In SevenNet, with SevenNet-0, the volume per atom, formation energy and density were calculated for 9 crystals of space group Cm that contain phosphorus, and the table reports the results. From the formula alone follows the mean atomic mass, which is therefore not a calculated quantity. Some of these crystals exist only on paper, and calculations like these do not tell whether all of them can be made.

| crystal | mean atomic mass (u) | volume per atom (Å³) | formation energy (eV/atom) | density (g/cm³) |
|---|---|---|---|---|
| Nb3AsP2 | 69.3 | 16.896 | -0.842 | 6.807 |
| In3SbAsP | 95.4 | 30.590 | -0.168 | 5.176 |
| Ga3SbAsP | 72.8 | 24.330 | -0.281 | 4.969 |
| Ga3As2P | 65.0 | 22.692 | -0.375 | 4.756 |
| AlIn4SbP4 | 73.2 | 26.947 | -0.236 | 4.510 |
| Al2Ga2InAs2P3 | 55.1 | 22.819 | -0.428 | 4.010 |
| AlGa3P4 | 45.0 | 20.867 | -0.483 | 3.582 |
| Al3SbAsP | 51.4 | 24.259 | -0.417 | 3.521 |
| Al3GaAsP3 | 39.8 | 21.523 | -0.557 | 3.072 |

Taken over the whole table, a higher formation energy is mostly found together with a larger volume per atom. With a volume per atom of 22.819 Å³, Al2Ga2InAs2P3 exceeds Ga3As2P (22.692 Å³) in this respect, yet the formation energy of Al2Ga2InAs2P3, -0.428 eV/atom, is lower than that of Ga3As2P, -0.375 eV/atom.

At -0.168 eV/atom, the formation energy of In3SbAsP is the highest in the set. That of Nb3AsP2, -0.842 eV/atom, is the lowest. The 4 crystals that contain antimony have a mean formation energy of -0.276 eV/atom, the others one of -0.537 eV/atom.